Crystals of space group P6_3/mmc that contain selenium, minimum optical phonon frequency, maximum zone-centre phonon frequency without LO shift and band gap

The table lists minimum optical phonon frequency, maximum zone-centre phonon frequency without LO shift and band gap for 6 crystals of space group P6_3/mmc that contain selenium, calculated with PBEsol in GPAW.

\begin{tabular}{lrrr}
\hline
crystal & min. optical phonon at Γ (cm⁻¹) & max. phonon at Γ, no LO shift (cm⁻¹) & band gap (eV) \\
\hline
PbSe & 35 & 125.0 & 1.0 \\
GaInSe3 & -118 & 270.3 & 0.0 \\
NaAuSe & 29 & 152.2 & 0.0 \\
LiAuSe & -63 & 228.7 & 0.0 \\
NaNbSe2 & 40 & 315.8 & 0.5 \\
ScInSe3 & 31 & 310.3 & 0.1 \\
\hline
\end{tabular}

Minimum optical phonon frequency and band gap tend to rise together: where minimum optical phonon frequency is higher, band gap is mostly larger. Compare NaNbSe2 and PbSe: minimum optical phonon frequency 40 cm⁻¹ against 35 cm⁻¹, band gap 0.5 eV against 1.0 eV. Here the higher minimum optical phonon frequency comes with a band gap that is smaller. Where the table gives a negative phonon frequency, that frequency is imaginary, and the structure is not stable in this configuration.